Minimum direct gap and ionisation energy calculated for films with (110) faces

The table gives the minimum direct gap and ionisation energy calculated for 14 films with (110) faces. The calculations were performed with the unnamed code at the r2SCAN level. Prior to these calculations, all structures were relaxed at the PBEsol level.

```
crystal         crystal structure                    film  minimum direct gap (eV)  ionisation energy (eV)
PbSe(110)               rock salt                   4.4 Å                      2.1                   4.990
PtSnTe4(110)                 Imma                  11.4 Å                      0.2                   4.980
CdTe(110)             zinc blende                   9.2 Å                      1.9                   5.523
ReMoTe2S2(110)               Imm2                  10.1 Å                      0.4                   4.751
Sc2Si2O7(110)                C2/m                   5.1 Å                      4.3                   7.306
Ge3Sn(110)                   C2/m         8.0 Å, H-capped                      1.4                   4.869
Mg3ZnO4(110)               P4/mmm                   4.2 Å                      3.4                   5.027
ScNiSb(110)          half-Heusler                  14.9 Å                      0.3                   3.901
TiO2(110)                       –  10 Å, O at the surface                      1.8                   7.757
Pb4TeSe2S(110)               P4mm                  12.3 Å                      1.0                   4.475
AlGaInAs3(110)             C222_1                   5.5 Å                      0.6                   4.315
GeSe2(110)                   Pa-3                   9.6 Å                      0.9                   4.683
GaCuSe2(110)                I-42d                  17.7 Å                      1.1                   5.204
Ga3Sb2As(110)              Cmc2_1                   4.1 Å                      1.9                   5.490
```

A higher ionisation energy is generally accompanied by a larger minimum direct gap, although the trend is not strict. A deviation is observed for PtSnTe4(110) compared with Pb4TeSe2S(110). Its ionisation energy is higher (4.980 eV against 4.475 eV), but its minimum direct gap (0.2 eV) is smaller than that of Pb4TeSe2S(110) (1.0 eV). The ionisation energy of PbSe(110) and PtSnTe4(110) is almost the same (4.990 eV and 4.980 eV), but their minimum direct gap differs clearly (2.1 eV and 0.2 eV). For the 3 crystals that contain oxygen, the ionisation energy averages 6.697 eV, against 4.835 eV for all other entries.